# Maximum shift of a host atom, outward shift of the neighbours and gap between filled and empty levels of point defects in crystals that contain sulfur from calculation

Calculations with LDA in CP2K supply the maximum shift of a host atom, outward shift of the neighbours and gap between filled and empty levels of the 11 point defects in crystals that contain sulfur gathered in the following table.

```
crystal     crystal structure                                               defect  max. shift of a host atom (Å)  mean outward shift of neighbours (Å)  gap between filled and empty levels (eV)
ZnHg2Te2S                Imm2                   Te-on-S antisite, cell of 30 atoms                            0.3                                 0.238                                      0.00
Sn3Se2S                 P-3m1                   Sn-on-S antisite, cell of 24 atoms                            0.1                                 0.021                                      0.00
Sn3SeS2                 P-3m1                   Sn-on-S antisite, cell of 24 atoms                            0.1                                 0.018                                      0.00
BiSbTe2S                   Cm  Sb vacancy (next to 1 S and 5 Te), cell of 29 atoms                            0.5                                 0.002                                      0.00
BiSCl                    Pnma                         Cl vacancy, cell of 23 atoms                            0.1                                -0.034                                      0.00
Pb6SeS5                 P-3m1            S vacancy (site 3 of 3), cell of 35 atoms                            0.1                                -0.074                                      0.00
Ge3Sn3Te5S                 P1          Sn vacancy (next to 6 Te), cell of 23 atoms                            0.4                                -0.076                                      0.00
MgCdSeS                   R3m                   S-on-Se antisite, cell of 28 atoms                            0.1                                -0.083                                      1.20
TiSnSeS3                 P3m1                   S-on-Sn antisite, cell of 24 atoms                            0.1                                -0.088                                      0.04
Ge2TeS                     Pm                         Te vacancy, cell of 31 atoms                            0.6                                -0.156                                      0.11
Cd4SeS3                  P3m1            S vacancy (site 3 of 3), cell of 31 atoms                            0.8                                -0.252                                      1.02
```

A larger gap between filled and empty levels is, for the most part, accompanied by a smaller outward shift of the neighbours. For the S-on-Se antisite in MgCdSeS, the gap between filled and empty levels of 1.20 eV exceeds the 0.11 eV of the Te vacancy in Ge2TeS, yet its outward shift of the neighbours is larger, -0.083 Å against -0.156 Å, contrary to the trend. Of the crystals listed, the Te-on-S antisite in ZnHg2Te2S has the largest outward shift of the neighbours, 0.238 Å, and the S vacancy in Cd4SeS3 the smallest, -0.252 Å.